### Films that contain zinc and their ionisation energy, electron affinity and band gap

Set out below are the ionisation energy, electron affinity and band gap of 9 films that contain zinc. Every value was calculated with CP2K 2026.2, using LDA. The calculations start from structures that had been relaxed with r2SCAN.

```
crystal,crystal structure,film,ionisation energy (eV),electron affinity (eV),band gap (eV)
La2ZnNiO6(11-20),R-3,8.2 Å,6.32,5.9,0.410
ZnSiP2(110),I-42d,5.7 Å,5.63,5.4,0.270
ZnAsS(010),Pnma,7.4 Å,4.79,4.5,0.329
Zn2Cd2HgS5(11-20),R3m,6.0 Å,6.16,4.3,1.825
MnZnS2(11-20),P3m1,3.8 Å,5.33,4.3,1.021
CaZn2Sb2(10-11),P-3m1,10.2 Å,4.20,3.9,0.327
ZnHg4Te5(11-20),R3m,4.5 Å,5.31,3.7,1.607
ZnCdHgTe3(010),Imm2,4.5 Å,5.37,3.6,1.733
Na4ZnCdS4(001),I222,5.4 Å,4.90,3.0,1.931
```

The extremes of electron affinity are found in La2ZnNiO6(11-20) (5.9 eV) and Na4ZnCdS4(001) (3.0 eV). In most cases, the crystal with the larger band gap of a given pair is the one with the smaller electron affinity. The tendency does not hold for La2ZnNiO6(11-20) and CaZn2Sb2(10-11). Although the band gap of La2ZnNiO6(11-20) is larger (0.410 eV as against 0.327 eV), its electron affinity of 5.9 eV is larger than the 3.9 eV of CaZn2Sb2(10-11). The tendency is also broken by Zn2Cd2HgS5(11-20) and ZnHg4Te5(11-20). Of the two, Zn2Cd2HgS5(11-20) has the larger band gap, 1.825 eV as against 1.607 eV, while its electron affinity (4.3 eV) is nonetheless larger than that of ZnHg4Te5(11-20) (3.7 eV). If one separates the 3 crystals that contain cadmium from the others, the mean electron affinity is 3.6 eV in the first group and 4.6 eV in the second.